# Mean nearest-neighbour distance and density across crystals of space group I4/mmm that contain selenium

Using PET-OMAD-S as implemented in UPET 0.3.1, we obtain the mean nearest-neighbour distance and density of 10 crystals of space group I4/mmm that contain selenium, shown in the table.

\begin{tabular}{lrr}
\hline
crystal & mean nearest-neighbour distance (Å) & density (g/cm³) \\
\hline
Te5Se3 & 2.9690 & 6.6 \\
Zr3Hf2Se10 & 2.8031 & 6.9 \\
MgSn2SeS2 & 2.6966 & 4.9 \\
Pb5SeS4 & 2.9442 & 7.9 \\
Sn5Te4Se & 3.0688 & 6.5 \\
Pb3Te2Se & 3.1025 & 8.3 \\
Mg4Te2SeS & 2.6586 & 4.3 \\
MgPb2SeS2 & 2.7214 & 6.7 \\
MgGe2SeS2 & 2.6745 & 4.4 \\
Sn2Pb2SeS3 & 2.9127 & 6.8 \\
\hline
\end{tabular}

The density and the mean nearest-neighbour distance follow a common tendency, with a higher density generally going with a larger mean nearest-neighbour distance. The tendency does not hold for Zr3Hf2Se10 and Sn5Te4Se. With a density of 6.9 g/cm³, Zr3Hf2Se10 exceeds Sn5Te4Se (6.5 g/cm³) in this respect, but its mean nearest-neighbour distance of 2.8031 Å is smaller than that of Sn5Te4Se, which is 3.0688 Å. Sn2Pb2SeS3 and Te5Se3 form a further counterexample. Although Sn2Pb2SeS3 has the higher density (6.8 g/cm³ versus 6.6 g/cm³), it has a smaller mean nearest-neighbour distance, with 2.9127 Å against 2.9690 Å for Te5Se3. The 4 crystals that contain magnesium have a mean density of 5.1 g/cm³, and the others one of 7.2 g/cm³.